Calculated distance to the site's neighbours and maximum gap near the Fermi level of point defects in crystals that contain antimony

The table below gives the distance to the site's neighbours and maximum gap near the Fermi level of 9 point defects in crystals that contain antimony, all calculated with PBE in the unnamed code.

| crystal | crystal structure | defect | mean distance to neighbours (Å) | max. gap near the Fermi level (eV) |
|---|---|---|---|---|
| Al4SbAs2P | P-42m | Si-doped, cell of 64 atoms | 2.4586 | 0.61 |
| YPtSb | half-Heusler | Zr-doped, cell of 24 atoms | 2.7240 | 0.26 |
| GaSb3Te2Se4 | – | P-doped, sheet, cell of 20 atoms | 2.4035 | 0.60 |
| Na3SbSeS3 | R3m | Sn-doped, cell of 32 atoms | 2.4534 | 1.58 |
| Mg3SbAs | Pmm2 | Na-doped, cell of 30 atoms | 3.0727 | 0.29 |
| Sb2Te3 | – | 3.7% As, sheet | 2.9816 | 0.77 |
| Sb2Te2Se | – | As-doped, sheet, cell of 35 atoms | 2.9776 | 0.45 |
| KBa4Sb3O | Fmmm | Sr-doped, cell of 36 atoms | 2.4008 | 1.03 |
| NaLiNbSbO6 | R3 | Mo-doped, cell of 40 atoms | 1.9807 | 2.15 |

The table suggests that the distance to the site's neighbours tends to be smaller in crystals whose maximum gap near the Fermi level is larger, at least as a rule. There are exceptions, such as Sb2Te3 with 3.7% As compared with Zr-doped YPtSb. The maximum gap near the Fermi level is larger for Sb2Te3 with 3.7% As, at 0.77 eV rather than 0.26 eV, and yet the distance to the site's neighbours is larger, at 2.9816 Å rather than 2.7240 Å. The distance to the site's neighbours is largest for Na-doped Mg3SbAs, at 3.0727 Å, and smallest for Mo-doped NaLiNbSbO6, at 1.9807 Å.